The following values are calculated, not measured: density, volume per atom and band gap for 17 crystals of space group C2, obtained with r2SCAN in GPAW 26.7.0.

```
crystal        density (g/cm³)  volume per atom (Å³)  band gap (eV)
HfSi2O6                   4.00                15.234           5.80
B3AsO6                    3.16                10.701           5.12
Si2GePbO8                 4.31                14.897           2.58
Si5SnC6                   4.10                11.184           1.76
Zn2Si2As3P                4.42                20.778           1.43
Si3Ge                     3.43                18.996           1.29
Ge3Sn3N8                  6.27                12.970           1.01
Ga5As3N2                  5.69                17.541           0.63
Cd4Bi6ICl                 7.20                35.842           0.56
In2CuAgTe2Se2             5.82                29.044           0.23
Zn2Cu4GeSnSe8             5.58                22.479           0.16
Ta2Nb4CN2                10.52                13.563           0.00
ZrTiSi3Ge                 5.19                15.777           0.00
Ti4Al3Si4Ge               4.18                15.143           0.00
HfWSi2Ge2                 9.92                15.727           0.00
Nb4As3P                   7.59                17.161           0.00
Ti3NbSi4Ge4               5.89                15.012           0.00
```

Crystals with a higher density tend to have a smaller band gap, although the trend is not strict. Compare Ge3Sn3N8 with Ti4Al3Si4Ge. The density is 6.27 g/cm³ for Ge3Sn3N8 and 4.18 g/cm³ for Ti4Al3Si4Ge, so it is higher for Ge3Sn3N8, yet the band gap of Ge3Sn3N8, 1.01 eV, is larger than the 0.00 eV of Ti4Al3Si4Ge.